The 15 crystals that contain nitrogen in the table below were treated with PBEsol+D4 in VASP, and their calculated volume per atom and density are listed. The mean atomic mass is not a calculated quantity but follows directly from the chemical formula.

| crystal | structure | volume per atom (Å³) | density (g/cm³) | mean atomic mass (u) |
|---|---|---|---|---|
| BN | zinc blende | 5.82 | 3.54 | 12.41 |
| BN | wurtzite | 5.83 | 3.53 | 12.41 |
| AlN | rock salt | 8.15 | 4.18 | 20.49 |
| BN | R3m | 8.65 | 2.38 | 12.41 |
| BN | P6_3/mmc | 8.70 | 2.37 | 12.41 |
| GaN | rock salt | 9.23 | 7.53 | 41.87 |
| TaN | CsCl type | 10.01 | 16.17 | 97.48 |
| AlN | wurtzite | 10.31 | 3.30 | 20.49 |
| AlN | zinc blende | 10.35 | 3.29 | 20.49 |
| TaN | rock salt | 10.41 | 15.55 | 97.48 |
| TaN | NiAs type | 10.53 | 15.37 | 97.48 |
| GaN | zinc blende | 11.15 | 6.24 | 41.87 |
| TaN | P-62m | 11.15 | 14.52 | 97.48 |
| GaN | wurtzite | 11.16 | 6.23 | 41.87 |
| ScTaN | P-3m1 | 13.62 | 9.75 | 79.97 |

Broadly speaking, the mean atomic mass follows the volume per atom: where one is larger, the other is usually higher. This tendency is not without exceptions. GaN (zinc blende) has a larger volume per atom than TaN (CsCl type) (11.15 Å³ against 10.01 Å³), yet its mean atomic mass is lower (41.87 u against 97.48 u). GaN (wurtzite) also departs from the trend when compared with TaN (rock salt), as it combines a larger volume per atom (11.16 Å³ versus 10.41 Å³) with a lower mean atomic mass (41.87 u versus 97.48 u). The series BN (zinc blende) 5.82 Å³, AlN (zinc blende) 10.35 Å³, GaN (zinc blende) 11.15 Å³ differs only in one element, taken successively down a group, and the volume per atom rises monotonically along it. AlN (zinc blende) and TaN (rock salt) have almost the same volume per atom (10.35 Å³ and 10.41 Å³) but clearly different values of the mean atomic mass (20.49 u and 97.48 u). ScTaN shows the largest volume per atom (13.62 Å³) and BN (zinc blende) the smallest (5.82 Å³).